The following 6 crystals that contain calcium were calculated with PBEsol+SOC in GPAW 26.7.0, and the table reports their band gaps. Before these calculations, all structures were relaxed with r2SCAN. Unlike the other columns, the mean atomic mass is obtained from the formula rather than from the calculations.

| crystal | structure | mean atomic mass (u) | band gap (eV) |
|---|---|---|---|
| SrCa2S3 | P-3m1 | 43.99 | 2.3 |
| CsCaH3 | cubic perovskite | 35.20 | 2.9 |
| SrCa2Te3 | P-3m1 | 91.76 | 1.2 |
| CaIn2 | P6_3/mmc | 89.91 | 0.0 |
| Ca2LaPC | P4mm | 52.41 | 0.0 |
| SrCa2Se3 | P-3m1 | 67.45 | 1.9 |

- The series SrCa2S3 2.3 eV, SrCa2Se3 1.9 eV, SrCa2Te3 1.2 eV shows the band gap decreasing steadily as one element moves down its group.
- Taken as a whole, the entries with a higher mean atomic mass show a smaller band gap in most cases.
- SrCa2Te3 and Ca2LaPC run counter to this tendency. SrCa2Te3 has the higher mean atomic mass of the two, 91.76 u against 52.41 u, but a larger band gap, 1.2 eV against 0.0 eV.